**Calculated elastic constant C11, transverse speed of sound and minimum direct gap of crystals of two elements**

Calculations with LDA in CP2K gave the elastic constant C11, transverse speed of sound and minimum direct gap of 12 crystals of two elements, which the table reports.

```
crystal    structure  C11 (GPa)  transverse speed of sound (km/s)  minimum direct gap (eV)
BP          wurtzite     428.11                             7.490                     2.78
Si3Ge           R-3m     183.53                             4.416                     0.37
SnC         wurtzite     304.83                             3.885                     2.29
GeC      zinc blende     357.61                             5.241                     4.74
SnC7           P-43m     592.05                             6.760                     1.71
BN       zinc blende     820.56                            10.635                     8.82
SiS2          P3_221      56.52                             2.760                     2.27
SiC      zinc blende     411.11                             7.793                     4.60
CdSe        wurtzite      77.98                             1.669                     0.42
AlP         wurtzite     158.83                             4.454                     2.37
SnC      zinc blende     237.17                             3.843                     2.28
Si7Sn3           R3m     147.92                             3.570                     0.27
```

The transverse speed of sound is highest for BN, at 10.635 km/s, and lowest for CdSe, at 1.669 km/s. The transverse speed of sound and the elastic constant C11 tend to rise together: where the transverse speed of sound is higher, the elastic constant C11 is mostly higher as well. The tendency does not hold for SiC compared with SnC7. Although the transverse speed of sound of SiC is higher, at 7.793 km/s against 6.760 km/s, its elastic constant C11 of 411.11 GPa is lower than the 592.05 GPa of SnC7. Replacing one element by the next one down its group gives the series SiC 7.793 km/s, GeC 5.241 km/s, SnC (zinc blende) 3.843 km/s. The transverse speed of sound decreases at each step.